Maximum atomic spin moment and maximum gap near the Fermi level of point defects in crystals that contain aluminium: calculated values

Below are 14 point defects in crystals that contain aluminium. Their maximum atomic spin moment and maximum gap near the Fermi level were computed at the WC level with GPAW. All crystal structures had been optimized with PBEsol before the calculations.

\begin{tabular}{lrrrr}
\hline
crystal & crystal structure & defect & max. spin moment of an atom (μB) & max. gap near the Fermi level (eV) \\
\hline
LiAlO2 & R-3m & P-doped, −0.75\% biaxial strain in the (0001) plane, cell of 28 atoms & 0.26 & 4.197 \\
Al3GaO6 & R3 & Cd-doped, cell of 40 atoms & 0.10 & 4.073 \\
AlPO4 & I-4 & P vacancy, −1\% biaxial strain in the (001) plane, cell of 47 atoms & 0.76 & 3.394 \\
AlN & wurtzite & Al vacancy, −0.5\% biaxial strain in the (0001) plane, cell of 35 atoms & 0.22 & 3.265 \\
CsAlO2 & Fd-3m & Sn-doped, cell of 32 atoms & 0.16 & 2.777 \\
AlGaO3 & R32 & Hg-doped, cell of 40 atoms & 0.18 & 2.684 \\
Al2Ga3InN6 & P3m1 & N vacancy (site 1 of 6), cell of 35 atoms & 0.11 & 1.893 \\
AlGaCu2O4 & P-3m1 & Ga vacancy, cell of 31 atoms & 0.20 & 1.491 \\
AlInO3 & R32 & 16.7\% N & 0.26 & 1.326 \\
GaAlN2 & P3m1 & Ga interstitial, cell of 37 atoms & 0.14 & 1.318 \\
Al2TeSe & – & Sb-doped, sheet, cell of 36 atoms & 0.18 & 1.232 \\
GaAlP2 & R3m & P vacancy (next to 3 Al and 1 Ga), cell of 27 atoms & 0.14 & 1.099 \\
Al4GaP5 & Cm & P vacancy (site 2 of 5), cell of 29 atoms & 0.11 & 1.012 \\
Al3Ga3As4P2 & P3m1 & Ti-doped, cell of 36 atoms & 0.60 & 0.287 \\
\hline
\end{tabular}

Of all the crystals, the P vacancy in AlPO4 has the largest maximum atomic spin moment, with 0.76 μB. At the other end stands Cd-doped Al3GaO6, with 0.10 μB. We look for a trend between the maximum gap near the Fermi level and the maximum atomic spin moment. This table shows none. Some crystals here contain phosphorus, namely 4 of them. Their maximum atomic spin moment averages 0.40 μB. The rest average 0.18 μB.